### Project table of crystals that contain arsenic with formation energy and volume per atom

For this entry we calculated the formation energy and volume per atom of 12 crystals that contain arsenic, using SevenNet-l3i5 as implemented in SevenNet 0.13.0. No calculation is needed for the mean atomic mass: it follows from the chemical formula.

| crystal | mean atomic mass (u) | formation energy (eV/atom) | volume per atom (Å³) |
|---|---|---|---|
| Rb2Cd8As5P (Pm) | 92 | -0.2460 | 28.157 |
| Cd3AsP (P-6m2) | 89 | -0.0149 | 25.985 |
| In4SbAs3 (Cmmm) | 101 | -0.0343 | 25.070 |
| Ga3AlAs4 (Pmm2) | 67 | -0.3889 | 23.814 |
| Zn4Si3GeAs8 (C2) | 64 | -0.1585 | 22.796 |
| BaCuIrAs2 (I-4m2) | 109 | -0.5733 | 21.501 |
| In5AsN4 (Imm2) | 71 | 0.1064 | 18.164 |
| Sr2Ti2As2OF2 (I4/mmm) | 53 | -2.4110 | 18.060 |
| LaCo2As2 (I4/mmm) | 81 | -0.7845 | 17.414 |
| ZrCuSiAs (P4/nmm) | 64 | -0.6129 | 16.359 |
| TaAsO4 (Pmn2_1) | 53 | -1.9545 | 13.487 |
| Sc2AsPO8 (I-4m2) | 27 | -2.5570 | 11.435 |

Of all the entries, Rb2Cd8As5P has the largest volume per atom, at 28.157 Å³, and Sc2AsPO8 has the smallest, at 11.435 Å³. The formation energy and the volume per atom mostly rise together here, with a few crystals out of step.

An exception to watch for is In5AsN4. Its formation energy of 0.1064 eV/atom is above the -0.2460 eV/atom of Rb2Cd8As5P, and still its volume per atom (18.164 Å³) is smaller than that of Rb2Cd8As5P (28.157 Å³). Split the table in two: the 3 crystals that contain oxygen average 14.327 Å³ in volume per atom, and the rest average 22.140 Å³.